Using VASP and r2SCAN, we calculated the density, band gap and mean nearest-neighbour distance for 8 crystals that contain cadmium, and the table shows the results. The average atomic mass comes from the chemical formula rather than from the calculations.

```
crystal       structure  density (g/cm³)  mean atomic mass (u)  band gap (eV)  mean nearest-neighbour distance (Å)
Cd2Pb3Te4Se          Cm            7.609                   144           0.31                                2.988
Ga2CdTe4            I-4            5.511                   109           1.58                                2.669
CdSn2Pb3S6         Cmmm            6.432                    97           0.00                                2.810
GaInCdSe4           I-4            5.296                    88           1.65                                2.486
CdCu2          I4_1/amd            9.196                    80           0.00                                2.620
MgCdSe2           P-3m1            5.578                    74           1.18                                2.788
Mg3Zn4Cd2Se9         Cm            4.663                    71           1.88                                2.499
Be4CdSe2S3          R3m            3.808                    40           2.54                                2.186
```

There is a clear tendency here for a larger mean nearest-neighbour distance to come with a smaller band gap. Not every crystal fits. MgCdSe2 has a mean nearest-neighbour distance of 2.788 Å and CdCu2 one of 2.620 Å, so the mean nearest-neighbour distance of MgCdSe2 is larger. Yet the band gap of MgCdSe2 is larger: 1.18 eV against 0.00 eV. Take CdSn2Pb3S6 and MgCdSe2. Their mean nearest-neighbour distances are almost equal, at 2.810 Å and 2.788 Å, while their band gaps, at 0.00 eV and 1.18 eV, are clearly different.